Computed distance to the site's neighbours and change in volume per atom for point defects in crystals that contain yttrium

All entries in the table come from r2SCAN+SOC calculations in the unnamed code and give the distance to the site's neighbours and change in volume per atom of 8 point defects in crystals that contain yttrium.

```
crystal  crystal structure                      defect  mean distance to neighbours (Å)  change in volume (%)
Y2BiO2              I4/mmm                       25% S                           2.5021                 10.57
YSi2              I4_1/amd  Sb-doped, cell of 54 atoms                           2.6567                  1.89
YP5                 P2_1/m  Ca-doped, cell of 36 atoms                           3.0410                  0.36
YB4                 P4/mbm  Lu-doped, cell of 40 atoms                           2.8054                 -0.49
YAl2           cubic Laves  Lu-doped, cell of 24 atoms                           3.2732                 -0.72
YAl2N3              P2_1/m   O-doped, cell of 24 atoms                           2.2769                 -1.20
Y5Si3             P6_3/mcm  Hf-doped, cell of 32 atoms                           2.9762                 -1.66
YC2                 I4/mmm  Hf-doped, cell of 24 atoms                           2.5110                 -3.14
```

Y2BiO2 with 25% S has the largest change in volume per atom (10.57 %) and Hf-doped YC2 the smallest change in volume per atom (-3.14 %). No clear trend connects change in volume per atom with distance to the site's neighbours in this set.